**Overview of ionisation energy and electron affinity in sheets that contain hafnium**

The table below lists the ionisation energy and electron affinity of 13 sheets that contain hafnium, all calculated with PBE in CP2K. The geometries going into these calculations come from a prior relaxation with PBE+D3(BJ).

```
crystal            form  ionisation energy (eV)  electron affinity (eV)
HfIN       single layer                     5.0                     4.0
HfPt2Se6   single layer                     5.3                     4.5
HfPt2S6    single layer                     6.2                     4.8
HfSe2          5 layers                     5.6                     5.1
Hf2TiSe6   single layer                     5.3                     5.2
ZrHf3Se7S  single layer                     5.7                     5.2
ZrHfSe4        2 layers                     5.6                     5.2
HfS2       single layer                     6.6                     5.2
HfSeS          3 layers                     5.9                     5.3
HfSn2Se6       2 layers                     5.9                     5.6
Hf3TiS8    single layer                     6.4                     5.6
HfSn2S6    single layer                     6.9                     5.8
Hf2TiSnS8  single layer                     6.6                     5.9
```

- The electron affinity spans from 4.0 eV for HfIN up to 5.9 eV for Hf2TiSnS8.
- There is a general trend in the table for the ionisation energy to be higher where the electron affinity is larger.
- The trend does not hold for HfSn2Se6 and HfS2. HfSn2Se6 has a larger electron affinity than HfS2 (5.6 eV and 5.2 eV). Its ionisation energy of 5.9 eV is still lower than the 6.6 eV of HfS2.
- The 3 crystals that contain tin have a mean electron affinity of 5.8 eV. The others average 5.0 eV.